## Crystals of space group Cmcm: mean nearest-neighbour distance, formation energy and density

I calculated the mean nearest-neighbour distance, formation energy and density of 14 crystals of space group Cmcm with PBE, using Quantum ESPRESSO 7.5, and collected the results in the table below. The mean atomic mass follows from the chemical formula alone, so it is not a computed result.

| crystal | mean atomic mass (u) | mean nearest-neighbour distance (Å) | formation energy (eV/atom) | density (g/cm³) |
|---|---|---|---|---|
| ZnGe2O5 | 36.33 | 1.8846 | −1.482 | 5.4 |
| Na3TiF8 | 22.40 | 2.0183 | −2.818 | 2.4 |
| MgTi2O4 | 26.29 | 2.0414 | −2.804 | 4.4 |
| Na3HfF8 | 33.29 | 2.0888 | −2.974 | 3.4 |
| Na3ZrF8 | 26.01 | 2.0955 | −2.937 | 2.6 |
| Hf3CN2 | 95.92 | 2.2744 | −1.542 | 13.3 |
| YScInN3 | 48.45 | 2.2860 | −1.055 | 6.1 |
| CuSe | 71.26 | 2.3783 | −0.128 | 5.9 |
| YAlGe | 62.84 | 2.8039 | −0.675 | 5.1 |
| CsAu2Br3 | 127.76 | 2.8523 | −0.667 | 5.8 |
| Au2Pt | 196.34 | 2.8555 | 0.041 | 19.1 |
| K2AgAs | 65.25 | 3.0028 | −0.407 | 3.5 |
| Hf2Ag | 154.95 | 3.0170 | 0.070 | 12.5 |
| K4Bi3 | 111.90 | 3.4158 | −0.361 | 4.2 |

The formation energy is highest for Hf2Ag, at 0.070 eV/atom, and lowest for Na3HfF8, at −2.974 eV/atom. On the whole, a higher mean atomic mass goes with a higher formation energy in this table. Against this tendency, the formation energy of Hf3CN2 (−1.542 eV/atom) is lower than that of YAlGe (−0.675 eV/atom), although Hf3CN2 has a higher mean atomic mass (95.92 u against 62.84 u).